**Survey of maximum atomic spin moment and volume per atom across crystals of space group Fm-3m**

Below are 13 crystals of space group Fm-3m. For each, the maximum atomic spin moment and volume per atom were calculated with PBE+U, using VASP 6.6.1.

\begin{tabular}{lrr}
\hline
crystal & max. spin moment of an atom (μB) & volume per atom (Å³) \\
\hline
Ba2CoMoO6 & 2.7 & 13.6 \\
MnCd6O8 & 3.2 & 13.9 \\
ZnFe6O8 & 3.6 & 14.0 \\
CaMn6O8 & 4.3 & 15.1 \\
NbFePb2O6 & 4.3 & 13.2 \\
MnCu6O8 & 4.4 & 12.9 \\
Eu2MgWO6 & 6.7 & 12.9 \\
Eu6Ni16Si7 & 6.7 & 14.6 \\
Eu2ZrHfO6 & 6.7 & 14.3 \\
Gd3Pd20P6 & 6.9 & 16.1 \\
Gd6Al16Os7 & 7.0 & 17.7 \\
Gd6Tl23B & 7.0 & 30.5 \\
Gd9In14Co7 & 7.0 & 22.6 \\
\hline
\end{tabular}

The volume per atom and the maximum atomic spin moment tend to rise together. Where the volume per atom is larger, the maximum atomic spin moment is mostly larger too. ZnFe6O8 is an exception. Its volume per atom is larger than that of Eu2MgWO6 (14.0 Å³ against 12.9 Å³). Yet its maximum atomic spin moment, 3.6 μB, is smaller than that of Eu2MgWO6, 6.7 μB.

MnCd6O8 and MnCu6O8 also run against the tendency. With 13.9 Å³, the volume per atom of MnCd6O8 is larger than the 12.9 Å³ of MnCu6O8. The maximum atomic spin moment of MnCd6O8, at 3.2 μB, is smaller than that of MnCu6O8, at 4.4 μB. Consider the 8 crystals that contain oxygen. Their mean maximum atomic spin moment is 4.5 μB. The remaining crystals average 6.9 μB.